Comparing density, Young's modulus and elastic constant C44 across crystals of space group Pm-3m

In this example we look at 9 crystals of space group Pm-3m. For each of them the table gives the density, Young's modulus and elastic constant C44, all calculated with optB88-vdW using SIESTA.

| crystal | density (g/cm³) | Young's modulus (GPa) | C44 (GPa) |
|---|---|---|---|
| Te | 6.31 | 37.85 | 5.1 |
| Pb4Se3S | 7.64 | 71.45 | 17.2 |
| Sn4Se3S | 5.51 | 74.26 | 18.4 |
| Y4PTe3 | 5.75 | 87.72 | 17.5 |
| Sr3SnO | 4.85 | 93.49 | 41.2 |
| Zn4Se3S | 5.80 | 104.97 | 39.2 |
| Mg4Se3S | 3.73 | 111.10 | 45.6 |
| Ca3SnO | 3.79 | 115.59 | 53.3 |
| Y4PN3 | 5.26 | 235.93 | 91.5 |

There is a clear inverse trend between the elastic constant C44 and the density. On the whole, the crystals with a higher elastic constant C44 show a lower density. Not every pair follows the trend, however. Y4PN3 has a higher elastic constant C44 than Mg4Se3S, with 91.5 GPa compared with 45.6 GPa, but its density of 5.26 g/cm³ is higher than the 3.73 g/cm³ of Mg4Se3S. Looking only at the elastic constant C44, we could hardly tell Pb4Se3S (17.2 GPa) from Y4PTe3 (17.5 GPa). Their density, on the other hand, is clearly different, with 7.64 g/cm³ and 5.75 g/cm³.